### Crystals of two elements compared by band gap and effective hole mass

For 6 crystals of two elements, the band gap and effective hole mass were calculated with LDA, using GPAW 26.7.0 with local orbitals. The results are collected in the table that follows. The crystal structures used here had previously been relaxed with PBE+D3(BJ).

| crystal | structure | band gap (eV) | hole mass (mₑ) |
|---|---|---|---|
| SF4 | P2_12_12_1 | 4.5 | 3.82 |
| SeF4 | P2_12_12_1 | 3.9 | 1.47 |
| MoS2 | P6_3/mmc | 0.7 | 0.70 |
| HfS2 | CdI2 type | 0.7 | 0.69 |
| As2S3 | P-1 | 1.4 | 1.15 |
| TeF4 | P2_12_12_1 | 3.7 | 0.69 |

The band gap decreases without interruption in the series SF4 4.5 eV, SeF4 3.9 eV, TeF4 3.7 eV, in which one element descends through its group. A larger effective hole mass usually goes along with a larger band gap, although the pattern is not strict. One departure from the rule concerns MoS2 and TeF4. Although MoS2 has the larger effective hole mass (0.70 mₑ, compared with 0.69 mₑ), its band gap of 0.7 eV is smaller than the 3.7 eV of TeF4. MoS2 and TeF4 have nearly the same effective hole mass, 0.70 mₑ and 0.69 mₑ, but clearly different band gaps: 0.7 eV and 3.7 eV.